**Table of density of states near the Fermi level and mean nearest-neighbour distance for crystals of three elements**

For 7 crystals of three elements, the table gives the density of states near the Fermi level and mean nearest-neighbour distance as calculated with WC using GPAW.

```
crystal          structure  DOS within 0.2 eV of the Fermi level (states/eV per atom)  mean nearest-neighbour distance (Å)
Zr2TiZn             P4/mmm                                                        1.1                                2.933
Zr2TiIn             P4/mmm                                                        1.0                                3.012
LaAlGa               P-6m2                                                        0.6                                2.790
CaFe2As2            I4/mmm                                                        0.5                                2.459
HfWSi                 P3m1                                                        0.5                                2.552
HfWC2                P-6m2                                                        0.3                                2.138
LaAuO3    cubic perovskite                                                        0.2                                2.237
```

The mean nearest-neighbour distance ranges from 2.138 Å for HfWC2 to 3.012 Å for Zr2TiIn. In most cases, a crystal with a larger mean nearest-neighbour distance also has a higher density of states near the Fermi level. One exception is Zr2TiIn. It has a larger mean nearest-neighbour distance than Zr2TiZn, 3.012 Å against 2.933 Å, but a lower density of states near the Fermi level, 1.0 states/eV per atom against 1.1 states/eV per atom.